Crystals of space group R3m: computed elastic constant C33, formation energy and shear modulus

This entry collects elastic constant C33, formation energy and shear modulus of 10 crystals of space group R3m, each obtained with optB88-vdW in CP2K.

| crystal | C33 (GPa) | formation energy (eV/atom) | shear modulus (GPa) |
|---|---|---|---|
| Al2SbAs | 117 | -0.42 | 35 |
| ReSeS | 54 | -0.27 | 20 |
| SnBiSbTe4 | 38 | -0.23 | 20 |
| BiSbTe2Se | 34 | -0.24 | 18 |
| BiSbTeSe2 | 39 | -0.24 | 20 |
| InSe | 33 | -0.53 | 14 |
| ReTeS | 61 | -0.07 | 20 |
| GaInSe2 | 40 | -0.53 | 15 |
| InBSb2 | 109 | 0.44 | 22 |
| LiAgCl2 | 48 | -1.33 | 4 |

Where the elastic constant C33 is higher, the shear modulus is mostly higher too. Compare LiAgCl2 with SnBiSbTe4: the elastic constant C33 is 48 GPa against 38 GPa, while the shear modulus is 4 GPa against 20 GPa, so the shear modulus of LiAgCl2 is lower despite its higher elastic constant C33. Al2SbAs has the highest elastic constant C33 in the table (117 GPa), and InSe has the lowest elastic constant C33 (33 GPa). Some of these crystals exist only on paper. Calculations of this kind leave open whether they can be made.